Data set: density of states near the Fermi level and outward shift of the neighbours of point defects in crystals that contain aluminium

This data set lists the density of states near the Fermi level and outward shift of the neighbours of 10 point defects in crystals that contain aluminium. All values were calculated with r2SCAN in VASP.

\begin{tabular}{lrrrr}
\hline
crystal & crystal structure & defect & DOS within 0.4 eV of the Fermi level (states/eV per atom) & mean outward shift of neighbours (Å) \\
\hline
TiTaAl6 & Cmmm & Ti vacancy, cell of 31 atoms & 0.271 & 0.00 \\
MnAlGe & P4/nmm & Mn vacancy, cell of 23 atoms & 0.334 & -0.04 \\
TiAl6W & Cmmm & Al vacancy (site 3 of 3), cell of 31 atoms & 0.340 & -0.02 \\
Be2AlGaIr4 & R-3m & Be-on-Ga antisite, cell of 32 atoms & 0.344 & -0.05 \\
LuAl2 & cubic Laves & Lu vacancy, cell of 23 atoms & 0.400 & 0.01 \\
Ti2TaNbAl12 & Pmmm & Al vacancy (site 1 of 6), cell of 31 atoms & 0.412 & -0.02 \\
Ti2AlN & P6\_3/mmc & Al-on-Ti antisite, cell of 32 atoms & 0.418 & -0.04 \\
AlNiCu & I4mm & Cu vacancy, cell of 26 atoms & 0.463 & -0.01 \\
NbAlCuRu & Pmmm & Cu-on-Nb antisite, cell of 32 atoms & 0.469 & -0.03 \\
Ti4AlAsC2 & P-6m2 & Al vacancy, cell of 31 atoms & 0.553 & 0.01 \\
\hline
\end{tabular}

No consistent link between outward shift of the neighbours and density of states near the Fermi level is apparent in these data.